In the table below are the net spin moment per atom and formation energy of 7 crystals of three elements. These values were not taken from elsewhere but calculated by us with PBEsol in Quantum ESPRESSO. The mean atomic mass depends only on the formula, so it is not an outcome of the calculations.

```
crystal    structure  mean atomic mass (u)  net moment per atom (μB)  formation energy (eV/atom)
ZnNi3O4         R-3m                 38.18                     0.000                      −0.808
HfVO4             Cm                 48.90                     0.167                      −2.926
CrCoSb4         P2/m                 99.66                     0.314                      −0.030
TiMnGa2         Pmmm                 60.56                     0.587                      −0.282
Cr2CuO4       spinel                 33.08                     0.714                      −1.651
FePO4           Cmcm                 25.14                     0.811                      −1.862
Fe2Ni4Pt3       C2/m                103.52                     1.060                      −0.138
```

Among these crystals, CrCoSb4 has the highest formation energy, at −0.030 eV/atom, while HfVO4 has the lowest, at −2.926 eV/atom. In most cases, the crystals whose formation energy is higher are also those whose mean atomic mass is higher.

Against this trend, Cr2CuO4 combines a higher formation energy than HfVO4 (−1.651 eV/atom versus −2.926 eV/atom) with a mean atomic mass that is lower (33.08 u versus 48.90 u). On average, the formation energy is −1.812 eV/atom among the 4 crystals that contain oxygen, compared with −0.150 eV/atom among the rest of the table.